The Fermi velocity and density of states near the Fermi level of crystals that contain indium

For 9 crystals that contain indium, the Fermi velocity and density of states near the Fermi level were calculated with PBE using VASP 6.6.1, and the results are collected in the following table. All structures had first been relaxed using PBEsol, and these calculations start from the relaxed geometries. The mean atomic mass is derived from the composition given by the formula, not from any calculation.

| crystal | mean Fermi velocity (×10⁵ m/s) | mean atomic mass (u) | DOS within 0.2 eV of the Fermi level (states/eV per atom) |
|---|---|---|---|
| InCuO2 (P4mm) | 5.68 | 52.6 | 0.30 |
| In2SbN (R3m) | 4.99 | 91.4 | 0.38 |
| GaIn (CsCl type) | 14.38 | 92.3 | 0.41 |
| InGe (I-4m2) | 10.29 | 93.7 | 0.49 |
| In2NiAg (Heusler) | 10.10 | 99.1 | 0.27 |
| In2CuAg (Pmm2) | 9.75 | 100.3 | 0.30 |
| In2CuSn (C2/m) | 11.16 | 103.0 | 0.39 |
| InSn (CsCl type) | 13.36 | 116.8 | 0.51 |
| InSn (C2/m) | 12.99 | 116.8 | 0.47 |

Among the crystals in the table, GaIn has the highest Fermi velocity, at 14.38 ×10⁵ m/s, and In2SbN the lowest, at 4.99 ×10⁵ m/s. Crystals with a higher density of states near the Fermi level tend to have a higher Fermi velocity as well, although the relation is not strict.

Not every pair follows this rule. With 0.38 states/eV per atom against 0.27 states/eV per atom, In2SbN has a higher density of states near the Fermi level than In2NiAg, but its Fermi velocity is lower: 4.99 ×10⁵ m/s compared with 10.10 ×10⁵ m/s. Grouping the table shows a difference in Fermi velocity: a mean of 12.50 ×10⁵ m/s for the 3 crystals that contain tin, and 9.20 ×10⁵ m/s for the rest.